# Table of electron affinity and ionisation energy for films that contain phosphorus

Calculations with LDA in Quantum ESPRESSO 7.5 gave the electron affinity and ionisation energy listed here for 10 films that contain phosphorus.

```
crystal            crystal structure   film  electron affinity (eV)  ionisation energy (eV)
AlGa4P5(11-20)                   R3m  3.8 Å                   4.042                    5.82
Al3GaAsP3(11-20)                 R3m  7.8 Å                   4.556                    5.71
GaBP2(11-20)                     R3m  7.0 Å                   4.869                    5.57
AlIn4As2P3(11-20)                R3m  4.1 Å                   3.908                    5.55
Ga3AsP2(100)                   I-4m2  3.9 Å                   3.811                    5.45
Al2PN(11-20)                    P3m1  6.9 Å                   3.944                    5.44
AlIn2As2P(010)                    Cm  8.3 Å                   4.225                    5.36
Ga2AsP(11-20)                    R3m  9.7 Å                   4.565                    5.26
Os2P2NCl(010)                     Pc  5.6 Å                   4.924                    5.02
BaCuP(11-20)                P6_3/mmc  8.2 Å                   2.833                    3.12
```

No clear connection between the electron affinity and the ionisation energy appears in these data.